### Current results on density of states near the Fermi level and work function for films that contain nickel

In this round I calculated density of states near the Fermi level and work function for 14 films that contain nickel using VASP 6.6.1 with r2SCAN, and I list the values here. All structures were relaxed beforehand with LDA, and I kept them fixed for the calculations reported here.

```json
[
  {"crystal": "Sc2Ni2Sn(100)", "crystal structure": "P4/mbm", "film": "10.5 Å", "DOS within 0.2 eV of the Fermi level (states/eV per atom)": 0.5, "work function (eV)": 3.2},
  {"crystal": "Co3Ni2Si10(100)", "crystal structure": "C2/m", "film": "10.8 Å", "DOS within 0.2 eV of the Fermi level (states/eV per atom)": 0.3, "work function (eV)": 5.0},
  {"crystal": "VNi2(001)", "crystal structure": "Immm", "film": "7.4 Å", "DOS within 0.2 eV of the Fermi level (states/eV per atom)": 1.3, "work function (eV)": 5.0},
  {"crystal": "LuNi2B2C(100)", "crystal structure": "I4/mmm", "film": "6.8 Å", "DOS within 0.2 eV of the Fermi level (states/eV per atom)": 0.4, "work function (eV)": 4.3},
  {"crystal": "Ni2PdPtSi2(11-20)", "crystal structure": "P3m1", "film": "5.8 Å", "DOS within 0.2 eV of the Fermi level (states/eV per atom)": 0.5, "work function (eV)": 5.0},
  {"crystal": "NiSnSb2(11-20)", "crystal structure": "R3m", "film": "6.3 Å", "DOS within 0.2 eV of the Fermi level (states/eV per atom)": 0.7, "work function (eV)": 4.5},
  {"crystal": "LaNiBN(100)", "crystal structure": "P4/nmm", "film": "7.4 Å", "DOS within 0.2 eV of the Fermi level (states/eV per atom)": 0.4, "work function (eV)": 2.9},
  {"crystal": "NiMo2B2(010)", "crystal structure": "Immm", "film": "9.0 Å", "DOS within 0.2 eV of the Fermi level (states/eV per atom)": 0.4, "work function (eV)": 5.2},
  {"crystal": "NiCu4(100)", "crystal structure": "C2/m", "film": "10.7 Å", "DOS within 0.2 eV of the Fermi level (states/eV per atom)": 0.5, "work function (eV)": 4.6},
  {"crystal": "FeCoNiPt(110)", "crystal structure": "P4mm", "film": "5.5 Å", "DOS within 0.2 eV of the Fermi level (states/eV per atom)": 0.7, "work function (eV)": 4.9},
  {"crystal": "Al6NiRu(11-20)", "crystal structure": "P-6m2", "film": "4.2 Å", "DOS within 0.2 eV of the Fermi level (states/eV per atom)": 0.3, "work function (eV)": 4.4},
  {"crystal": "Ni2SiGe(100)", "crystal structure": "–", "film": "9 Å, Ge at the surface", "DOS within 0.2 eV of the Fermi level (states/eV per atom)": 0.3, "work function (eV)": 4.7},
  {"crystal": "CdNiPt2(010)", "crystal structure": "C2/m", "film": "8.3 Å", "DOS within 0.2 eV of the Fermi level (states/eV per atom)": 1.4, "work function (eV)": 4.7},
  {"crystal": "CoNiSi2(010)", "crystal structure": "Pmn2_1", "film": "10.3 Å", "DOS within 0.2 eV of the Fermi level (states/eV per atom)": 0.6, "work function (eV)": 5.0}
]
```

In this table, the work function and the density of states near the Fermi level show no clear connection. I find the largest work function for NiMo2B2(010), at 5.2 eV, and the smallest work function for LaNiBN(100), at 2.9 eV.